# Calculated mean nearest-neighbour distance, formation energy and density of crystals that contain tellurium

Below are calculated values for 9 crystals that contain tellurium. The table gives the mean nearest-neighbour distance, formation energy and density, computed with PBEsol in VASP.

```
crystal,structure,mean nearest-neighbour distance (Å),formation energy (eV/atom),density (g/cm³)
Al2CuAgTe4,Ama2,2.578,-0.2319,5.3
Cd8Te4Se3S,P3m1,2.649,-0.4484,5.7
Na6TeC,P-6m2,2.693,0.2127,2.3
Sr6TeCN2,P4/mmm,2.705,-0.4015,4.5
Hg4PbTe4Se,R3m,2.800,-0.1255,7.5
Cd3HgTe4,R3m,2.813,-0.3173,6.3
CdHg2Te3,Imm2,2.816,-0.2196,7.2
CdSnPbTe3,I4mm,3.027,-0.2902,7.4
MgSn2Pb2Te5,P4mm,3.075,-0.2129,7.2
```

As a tendency, the density is higher in crystals whose mean nearest-neighbour distance is larger. Compare MgSn2Pb2Te5 with Hg4PbTe4Se. The mean nearest-neighbour distance is 3.075 Å for MgSn2Pb2Te5 and 2.800 Å for Hg4PbTe4Se. The density is 7.2 g/cm³ for MgSn2Pb2Te5 and 7.5 g/cm³ for Hg4PbTe4Se, so it is lower for the crystal with the larger mean nearest-neighbour distance. Na6TeC and Al2CuAgTe4 also break the trend. Na6TeC has the larger mean nearest-neighbour distance (2.693 Å against 2.578 Å), but its density is lower (2.3 g/cm³ against 5.3 g/cm³). The mean nearest-neighbour distance ranges from 2.578 Å for Al2CuAgTe4 to 3.075 Å for MgSn2Pb2Te5.